For 9 crystals of four elements, we compute the net spin moments per atom with r2SCAN, using VASP, and collect the results in the table below. For the geometry, we rely on a prior relaxation with PBE. The formula of each crystal fixes its mean atomic mass, so this column is not a result of the calculations.

```
crystal     structure  net moment per atom (μB)  mean atomic mass (u)
HfV3S4O4         Cmmm                      0.27                  43.6
LaLuCrGa6       F-43m                      0.26                  87.1
MnFe2CoNi8       Pmm2                      1.39                  57.9
BaHfFe2O6          R3                      0.00                  52.4
YCr2BiO6           R3                      0.60                  49.8
VCo2NiSi2      Pmc2_1                      0.48                  47.3
Sr2RuSnO6        I4/m                      0.20                  49.1
Li2V3MnO8      P6_3mc                      0.57                  25.0
TaNbCr2O8        C222                      0.50                  42.2
```

For this set of crystals, knowing the net spin moment per atom tells us little about the mean atomic mass. MnFe2CoNi8 has the largest net spin moment per atom in the table (1.39 μB), and BaHfFe2O6 has the smallest net spin moment per atom (0.00 μB).

Calculations of this kind do not show whether all of these crystals can be made, and some of them exist only on paper.